# Worked example: lattice parameter a and formation energy of crystals of space group P312

Using MACE with MACE-MPA-0+D3(BJ), lattice parameter a and formation energy were computed for 9 crystals of space group P312, and these values make up the table below. Mean atomic masses need no calculation of this kind, since they follow from the formula.

```
crystal     a (Å)  formation energy (eV/atom)  mean atomic mass (u)
BiSbI6     7.4180                      −0.767                 136.5
SiPbCl6    6.8515                      −1.243                  56.0
ScInCu2O4  5.6837                      −1.867                  43.9
TiGeO4     5.4884                      −2.409                  30.7
GeSnO4     5.4152                      −1.608                  42.6
SnSiO4     5.3046                      −2.199                  35.1
SiGeO4     5.0903                      −2.365                  27.5
CaSbAsO6   5.0790                      −2.084                  37.0
Si3GeO8    5.0600                      −2.671                  23.7
```

The formation energy ranges from −2.671 eV/atom for Si3GeO8 up to −0.767 eV/atom for BiSbI6. As a rule, though not without exceptions, a higher mean atomic mass goes together with a higher formation energy in this table.

Against the tendency, ScInCu2O4 combines a higher mean atomic mass than GeSnO4 (43.9 u against 42.6 u) with a formation energy that is lower (−1.867 eV/atom against −1.608 eV/atom). Splitting the table helps. For the 4 crystals that contain germanium, the mean formation energy is −2.263 eV/atom, and for the remaining ones it is −1.632 eV/atom.